## Crystals of three elements: Debye temperature, density and elastic constant C44

The table below lists the Debye temperature, density and elastic constant C44 of 7 crystals of three elements, calculated with PBE in the unnamed plane-wave code.

| crystal | elastic Debye temperature (K) | density (g/cm³) | C44 (GPa) |
|---|---|---|---|
| TaInO3 (R32) | 238 | 7.5 | 25.4 |
| Pb2SeS (R-3m) | 209 | 7.6 | 41.2 |
| Al4Ni3Ag (R-3m) | 443 | 6.0 | 57.3 |
| GaInO3 (R3m) | 483 | 6.4 | 79.3 |
| InNi2Ag (P4/mmm) | 317 | 9.5 | 81.6 |
| HfWSi2 (P-6m2) | 349 | 10.6 | 130.9 |
| Ta2NbC3 (P-3m1) | 613 | 12.1 | 246.8 |

The highest elastic constant C44 in the table belongs to Ta2NbC3 (246.8 GPa), whereas the lowest elastic constant C44 is found for TaInO3 (25.4 GPa). In general, the elastic constant C44 is higher where the density is higher. Against this tendency, TaInO3 has a higher density than Al4Ni3Ag (7.5 g/cm³ and 6.0 g/cm³) but a lower elastic constant C44 (25.4 GPa and 57.3 GPa).